Calculated values of the maximum gap near the Fermi level and distance to the site's neighbours are presented for 13 point defects in crystals that contain zinc. The calculations were carried out with VASP at the PBE level.

```
crystal     crystal structure                                            defect  max. gap near the Fermi level (eV)  mean distance to neighbours (Å)
Mg3Zn5O8                 Imm2                        La-doped, cell of 32 atoms                                 1.5                           2.2747
ZnO                  wurtzite                                            25% Mg                                 1.1                           1.9888
Zn4Te2SeS                Amm2                                          6.25% Cu                                 0.6                           2.5011
Mg2ZnO3                  Immm                        Ga-doped, cell of 30 atoms                                 2.3                           2.1360
ZnCdTeSe                 Pmm2                        As-doped, cell of 32 atoms                                 0.4                           2.5256
ZnBeO2                   P3m1                        Cd-doped, cell of 36 atoms                                 1.9                           2.1293
ZnSe                 wurtzite  16.7% Al, +2% biaxial strain in the (0001) plane                                 1.1                           2.4657
ZnCd2Te3                 P3m1                        Li-doped, cell of 24 atoms                                 0.9                           2.7674
Zn2CdSeS2                  Cm                                           12.5% P                                 1.0                           2.4106
Zn4Te3S                 P-43m                                          12.5% Cu                                 0.8                           2.5333
ZnCd5Se5S                  Pm                                            20% Al                                 0.5                           2.4965
ZnCdSe2                  P3m1                        Te-doped, cell of 36 atoms                                 0.5                           2.7392
Zn3CdTeSe3               Pmm2                        Cl-doped, cell of 32 atoms                                 0.7                           2.7634
```

The maximum gap near the Fermi level and the distance to the site's neighbours broadly move in opposite directions: where the former is larger, the latter is usually smaller. Comparing Li-doped ZnCd2Te3 with ZnCd5Se5S with 20% Al illustrates a departure from the trend. With a maximum gap near the Fermi level of 0.9 eV against 0.5 eV, Li-doped ZnCd2Te3 might be expected to follow the pattern, yet its distance to the site's neighbours of 2.7674 Å is larger than the 2.4965 Å found for ZnCd5Se5S with 20% Al. Another deviation concerns Cl-doped Zn3CdTeSe3 and As-doped ZnCdTeSe. Although the maximum gap near the Fermi level of Cl-doped Zn3CdTeSe3 is larger (0.7 eV versus 0.4 eV), its distance to the site's neighbours is larger (2.7634 Å versus 2.5256 Å). Across the table, the maximum gap near the Fermi level spans from 0.4 eV in As-doped ZnCdTeSe up to 2.3 eV in Ga-doped Mg2ZnO3. The 4 crystals that contain oxygen have a mean maximum gap near the Fermi level of 1.7 eV, compared with 0.7 eV for the remainder.